# Density of states near the Fermi level and formation energy computed for crystals of space group Amm2

This table lists the density of states near the Fermi level and formation energy of 8 crystals of space group Amm2, calculated with r2SCAN in the unnamed code.

| crystal | DOS within 0.2 eV of the Fermi level (states/eV per atom) | formation energy (eV/atom) |
|---|---|---|
| Cu5RhMo2 | 0.7 | 0.26 |
| CsSeN | 0.9 | 0.20 |
| Ga4Ag3 | 0.3 | 0.10 |
| NiCu2Sn | 0.4 | -0.02 |
| Ta3WMo2 | 0.7 | -0.09 |
| Al3NiCuRh | 0.3 | -0.52 |
| Ni2Pd3PtSi3 | 0.2 | -0.65 |
| HfTa3CN3 | 0.3 | -1.18 |

Values of the formation energy lie between -1.18 eV/atom, for HfTa3CN3, and 0.26 eV/atom, for Cu5RhMo2. The density of states near the Fermi level and the formation energy broadly increase together: where the density of states near the Fermi level is higher, the formation energy is usually higher. One case that departs from this is Ta3WMo2, whose density of states near the Fermi level of 0.7 states/eV per atom exceeds the 0.3 states/eV per atom of Ga4Ag3, while its formation energy of -0.09 eV/atom is lower than the 0.10 eV/atom of Ga4Ag3.